### Crystals that contain oxygen: static permittivity, birefringence and refractive index

I used VASP with PBEsol to calculate the static permittivity, birefringence and refractive index of 16 crystals that contain oxygen, and the table lists the results. The column of mean atomic masses is derived from the formulas alone.

| crystal | static relative permittivity | birefringence, extraordinary less ordinary index | mean atomic mass (u) | long-wavelength refractive index |
|---|---|---|---|---|
| NaLiO (half-Heusler) | 8.8 | 0.00 | 15 | 1.749 |
| NaAlO2 (P4_12_12) | 6.3 | -0.02 | 20 | 1.622 |
| InH3O3 (P6_3/m) | 6.6 | 0.19 | 24 | 1.804 |
| NaScO2 (I4_1/amd) | 41.5 | 0.01 | 25 | 2.054 |
| BaMgC2O6 (R-3m) | 9.5 | -0.20 | 28 | 1.692 |
| HfTiSi2O8 (I-4m2) | 16.9 | 0.05 | 34 | 2.204 |
| Y2CN2O2 (P-3m1) | 11.3 | 0.32 | 36 | 2.031 |
| Y2VAsO8 (I-4m2) | 10.6 | 0.18 | 36 | 1.992 |
| MgSnO3 (R32) | 10.6 | 0.01 | 38 | 1.996 |
| TiSnO4 (F-43m) | 4.8 | 0.00 | 38 | 1.608 |
| TaPO5 (P4/nmm) | 12.8 | 0.08 | 42 | 2.026 |
| ZrSnO4 (I-4m2) | 11.4 | 0.01 | 46 | 2.070 |
| ZrCdO3 (R32) | 21.6 | -0.06 | 50 | 2.247 |
| SrSnO3 (R-3) | 10.9 | -0.09 | 51 | 1.966 |
| SrBiAsO6 (P312) | 11.6 | -0.37 | 52 | 2.056 |
| RbLuO2 (R-3m) | 15.5 | -0.11 | 73 | 1.971 |

Where one crystal has a higher refractive index than another, its static permittivity is in most cases higher too. Y2CN2O2 does not fit this tendency: its refractive index is higher than that of RbLuO2 (2.031 against 1.971), yet its static permittivity is lower (11.3 against 15.5). The refractive index does not separate NaScO2 and Y2CN2O2 (2.054 against 2.031), but the static permittivity does, at 41.5 and 11.3.